Comparison of crystals of space group C2 by calculated density and band gap

The table collects the calculated density and band gap of 19 crystals of space group C2, obtained with PBEsol as implemented in VASP.

| crystal | density (g/cm³) | band gap (eV) |
|---|---|---|
| Li4YSbO6 | 4.522 | 3.6 |
| TiC2O6 | 3.147 | 3.3 |
| TiSn2O6 | 5.484 | 2.7 |
| ZrSnO4 | 3.011 | 2.7 |
| YSc2In3N6 | 6.759 | 1.6 |
| Al5As2P3 | 2.930 | 1.4 |
| Cd2Si2AsP3 | 4.308 | 1.2 |
| AlGaP2Se8 | 4.400 | 0.9 |
| ZrHfSn2Se8 | 5.201 | 0.8 |
| Al2Ga2SbAs3 | 4.623 | 0.7 |
| AlInHgTe2S2 | 5.488 | 0.7 |
| ZnCdBi4Se8 | 7.033 | 0.3 |
| HfTi5C2N2 | 6.633 | 0.0 |
| AlIn3Cu2Au2Te8 | 6.545 | 0.0 |
| AuPdSn4Bi4 | 10.210 | 0.0 |
| CuPt | 16.047 | 0.0 |
| Ti2RuSeS2 | 6.290 | 0.0 |
| Ti3TaSi4Ge4 | 6.832 | 0.0 |
| Ti2TaNbMo2Si12 | 6.010 | 0.0 |

Across the table, a higher density mostly coincides with a smaller band gap. The tendency does not hold for YSc2In3N6 and Al2Ga2SbAs3. With a density of 6.759 g/cm³, YSc2In3N6 exceeds Al2Ga2SbAs3 (4.623 g/cm³), but its band gap, 1.6 eV, is larger than that of Al2Ga2SbAs3, 0.7 eV. The 3 crystals that contain phosphorus have a mean density of 3.879 g/cm³, compared with 6.490 g/cm³ for the remaining crystals.